### Calculated mean nearest-neighbour distance and work function for sheets that contain zirconium

This data set contains 14 sheets that contain zirconium. For each, GPAW with PBE provides the calculated mean nearest-neighbour distance and work function.

```
crystal     mean nearest-neighbour distance (Å)  work function (eV)
ZrSnBi2Br2                               2.9182                 4.3
ZrHfTa2Se8                               2.6316                 4.9
Zr2Te3Se                                 2.7996                 4.9
Zr2TeSeS2                                2.6420                 5.0
ZrTiPTe2                                 2.6669                 5.0
ZrWTe4                                   2.7902                 5.0
ZrTaSnSe6                                2.6433                 5.5
ZrWSe4                                   2.5922                 5.5
ZrTiSe2S2                                2.5206                 5.6
ZrMoSe4                                  2.5939                 5.6
ZrHfSn2Se8                               2.7048                 5.9
ZrHfV2S8                                 2.4183                 5.9
ZrWS4                                    2.4592                 6.1
ZrTiSn2S8                                2.5246                 6.2
```

A larger work function generally goes with a smaller mean nearest-neighbour distance in this table. Compare ZrHfSn2Se8 with ZrHfTa2Se8: ZrHfSn2Se8 has a larger work function (5.9 eV against 4.9 eV), and still its mean nearest-neighbour distance is larger (2.7048 Å against 2.6316 Å).